In the table, calculated values of the densities of states near the Fermi level are given for 11 crystals that contain ruthenium. The calculations were performed with SIESTA 5.4.2 at the PBEsol level. The calculations were based on structures relaxed in advance with r2SCAN. The mean atomic mass was determined from the formula of each crystal, not from the calculations.

```json
[
  {"crystal": "TiTaRu2", "structure": "P4/mmm", "mean atomic mass (u)": 107.74, "DOS within 0.2 eV of the Fermi level (states/eV per atom)": 0.811},
  {"crystal": "Ru4BiP", "structure": "P4mm", "mean atomic mass (u)": 107.37, "DOS within 0.2 eV of the Fermi level (states/eV per atom)": 0.982},
  {"crystal": "RhRu", "structure": "C2/m", "mean atomic mass (u)": 101.99, "DOS within 0.2 eV of the Fermi level (states/eV per atom)": 1.145},
  {"crystal": "TiTaCuRu", "structure": "P4mm", "mean atomic mass (u)": 98.36, "DOS within 0.2 eV of the Fermi level (states/eV per atom)": 0.614},
  {"crystal": "RuMo3", "structure": "P2_1/m", "mean atomic mass (u)": 97.23, "DOS within 0.2 eV of the Fermi level (states/eV per atom)": 0.948},
  {"crystal": "LuRu3B2", "structure": "P6/mmm", "mean atomic mass (u)": 83.30, "DOS within 0.2 eV of the Fermi level (states/eV per atom)": 0.617},
  {"crystal": "TiAl2Ru3", "structure": "P4/mmm", "mean atomic mass (u)": 67.51, "DOS within 0.2 eV of the Fermi level (states/eV per atom)": 0.669},
  {"crystal": "TiRuPb2O6", "structure": "I4/m", "mean atomic mass (u)": 65.93, "DOS within 0.2 eV of the Fermi level (states/eV per atom)": 0.315},
  {"crystal": "Ba2TaRuO6", "structure": "Fm-3m", "mean atomic mass (u)": 65.27, "DOS within 0.2 eV of the Fermi level (states/eV per atom)": 0.371},
  {"crystal": "Ru3CN2", "structure": "Amm2", "mean atomic mass (u)": 57.21, "DOS within 0.2 eV of the Fermi level (states/eV per atom)": 0.656},
  {"crystal": "BaRu2O6", "structure": "P-31m", "mean atomic mass (u)": 48.38, "DOS within 0.2 eV of the Fermi level (states/eV per atom)": 0.574}
]
```

- The density of states near the Fermi level ranges from 0.315 states/eV per atom for TiRuPb2O6 to 1.145 states/eV per atom for RhRu.
- Where the mean atomic mass is higher, the density of states near the Fermi level is mostly higher too.
- A departure from this tendency is seen for TiTaCuRu and TiAl2Ru3. Although the mean atomic mass of TiTaCuRu (98.36 u) is higher than that of TiAl2Ru3 (67.51 u), its density of states near the Fermi level is lower, at 0.614 states/eV per atom against 0.669 states/eV per atom.
- The 3 crystals that contain oxygen have a mean density of states near the Fermi level of 0.420 states/eV per atom, while the mean for the others is 0.805 states/eV per atom.
- The mean atomic mass of TiTaCuRu, 98.36 u, is close to that of RuMo3, 97.23 u. The density of states near the Fermi level, however, is 0.614 states/eV per atom for TiTaCuRu and 0.948 states/eV per atom for RuMo3.